Results for crystals of three elements: mean nearest-neighbour distance, density and density of states near the Fermi level

Below are calculated values of the mean nearest-neighbour distance, density and density of states near the Fermi level for 7 crystals of three elements. The method is r2SCAN, and the program is the unnamed code. The mean atomic mass follows directly from the formula. No calculation is needed for it.

```
crystal,structure,mean nearest-neighbour distance (Å),mean atomic mass (u),density (g/cm³),DOS within 0.2 eV of the Fermi level (states/eV per atom)
ZrTaCu,I4mm,2.7863,111.91,10.71,0.9
LaNi2Ge2,I4/mmm,2.5485,80.31,7.70,0.7
TaNb3P4,R-3m,2.5230,72.95,7.47,0.7
CuSnSb,Pmn2_1,2.5926,101.34,7.40,0.4
CaHgH3,R3c,1.9701,48.74,5.59,0.2
CdSn4Te5,I4,3.1053,122.53,6.48,0.1
SiSn2Pb,P2_1/m,2.6385,118.18,6.03,0.1
```

The table shows a link between the two properties. A higher density mostly comes with a higher density of states near the Fermi level. The tendency fails for CdSn4Te5 and CaHgH3. Of the two, CdSn4Te5 has the higher density, with 6.48 g/cm³ against 5.59 g/cm³. But the density of states near the Fermi level of CdSn4Te5 is lower: 0.1 states/eV per atom against 0.2 states/eV per atom. Of all crystals in the table, ZrTaCu has the highest density, at 10.71 g/cm³. The lowest density belongs to CaHgH3, at 5.59 g/cm³.